**Shear modulus and transverse speed of sound across crystals that contain gallium**

Take 11 crystals that contain gallium. Their shear modulus and transverse speed of sound were worked out with PBEsol in VASP, and that is what the table shows.

| crystal | shear modulus (GPa) | transverse speed of sound (km/s) |
|---|---|---|
| AlGaTeS2 (Pmm2) | 20 | 2.290 |
| GaAlSb2 (P2/m) | 26 | 2.338 |
| GaIn3As2P2 (Amm2) | 32 | 2.489 |
| AlGaSbAs (Pmm2) | 34 | 2.689 |
| Al2GaSb2N (Cm) | 36 | 2.671 |
| Li2Ga2SiGe (P-4m2) | 44 | 3.259 |
| GaBiO3 (P6_3/mmc) | 46 | 2.381 |
| AlGaF6 (R-3) | 53 | 3.705 |
| GaBAs2 (R3m) | 64 | 3.481 |
| GaNi3 (Cu3Au type) | 85 | 3.028 |
| Na2AlGaO4 (C2/m) | 87 | 4.475 |

If you run down the column, Na2AlGaO4 has the highest transverse speed of sound at 4.475 km/s, and AlGaTeS2 has the lowest at 2.290 km/s. There is a tendency here: where the transverse speed of sound is higher, the shear modulus is usually higher too. The tendency does not hold for every pair. AlGaSbAs has the higher transverse speed of sound (2.689 km/s against 2.381 km/s for GaBiO3), yet its shear modulus of 34 GPa is lower than that of GaBiO3, at 46 GPa.